Results for crystals with the rock-salt structure: Fermi velocities

For 8 crystals with the rock-salt structure, the Fermi velocities were calculated with PW91 using PySCF, and the results are collected in the table below. Each crystal structure was first relaxed with PBEsol, and the calculations were then performed on the relaxed structures. Note the mean atomic mass column: it comes straight from the formula rather than from the calculations.

```
crystal  mean atomic mass (u)  mean Fermi velocity (×10⁵ m/s)
GdBi                   183.12                             7.4
TbAs                   116.93                             4.1
CoS                     45.50                             4.4
NbP                     61.94                             7.1
GdSb                   139.50                             7.5
LaS                     85.48                             8.5
SmS                     91.21                             2.1
NiS                     45.38                             7.1
```

At the top of the range for Fermi velocity is LaS, with 8.5 ×10⁵ m/s. At the bottom is SmS, with 2.1 ×10⁵ m/s. Knowing the Fermi velocity of a crystal in this table tells us little about its mean atomic mass.